## Calculated mean nearest-neighbour distance, band gap and effective electron mass of crystals that contain iodine

The values below are mean nearest-neighbour distance, band gap and effective electron mass of 13 crystals that contain iodine, computed with PBEsol as implemented in VASP 6.6.1.

```
crystal,mean nearest-neighbour distance (Å),band gap (eV),electron mass (mₑ)
Zn6P3I2Br (P31m),2.382,0.424,0.185
Li5AgI6 (P31m),2.744,3.445,0.333
SrBiIO2 (Cmcm),2.530,2.754,0.538
CsI (rock salt),3.823,3.893,0.338
CsKPb2I6 (P4/mmm),3.379,1.199,0.152
TaCu3As2I2 (Cc),2.433,0.431,1.276
K4PbI6 (Pbam),3.348,3.036,0.807
Ag6ICl5 (Cmmm),2.682,0.511,0.233
K3LaI6 (Fm-3m),3.397,3.169,0.424
KTlPb2I6 (Amm2),3.242,2.123,0.373
MgInSe2I (P2/m),2.682,0.507,0.137
CaMgAsI (Pmm2),2.719,1.018,0.201
Cs2RbI3 (P-3m1),3.843,3.647,0.276
```

The largest mean nearest-neighbour distance in the table belongs to Cs2RbI3 (3.843 Å), the smallest to Zn6P3I2Br (2.382 Å). As a tendency, the mean nearest-neighbour distance grows with the band gap across these crystals. Against this tendency, Li5AgI6 combines a larger band gap than CsKPb2I6 (3.445 eV against 1.199 eV) with a mean nearest-neighbour distance that is smaller (2.744 Å against 3.379 Å). A further exception is SrBiIO2, which has a larger band gap than CaMgAsI (2.754 eV against 1.018 eV) but a smaller mean nearest-neighbour distance (2.530 Å against 2.719 Å).